The table below collects the calculated volume per atom and basal-plane product of resistivity and mean free path of 9 crystals of two elements, obtained with r2SCAN in the unnamed plane-wave code.

<table>
<tr><th>crystal</th><th>volume per atom (Å³)</th><th>basal-plane product of resistivity and mean free path (×10⁻¹⁶ Ω m²)</th></tr>
<tr><td>TiH2 (rutile)</td><td>8.16</td><td>30.940</td></tr>
<tr><td>LiO (P4_2/mmc)</td><td>10.35</td><td>55.872</td></tr>
<tr><td>Ti2N (CdI2 type)</td><td>12.34</td><td>9.317</td></tr>
<tr><td>ZrF2 (I4/mmm)</td><td>12.69</td><td>28.208</td></tr>
<tr><td>Cu2Ag (I4/mmm)</td><td>13.45</td><td>7.529</td></tr>
<tr><td>ZnPd (P4/mmm)</td><td>13.92</td><td>14.680</td></tr>
<tr><td>Ta2V (I4/mmm)</td><td>16.51</td><td>4.160</td></tr>
<tr><td>Ta2Si (CdI2 type)</td><td>17.51</td><td>16.061</td></tr>
<tr><td>NbAs (WC type)</td><td>17.60</td><td>66.481</td></tr>
</table>

With 66.481 ×10⁻¹⁶ Ω m², NbAs has the largest basal-plane product of resistivity and mean free path in the table, and Ta2V has the smallest, at 4.160 ×10⁻¹⁶ Ω m². Here the volume per atom and the basal-plane product of resistivity and mean free path appear to vary independently of each other. For Ta2Si and NbAs, the volume per atom is close (17.51 Å³ and 17.60 Å³), whereas the basal-plane product of resistivity and mean free path is not (16.061 ×10⁻¹⁶ Ω m² and 66.481 ×10⁻¹⁶ Ω m²).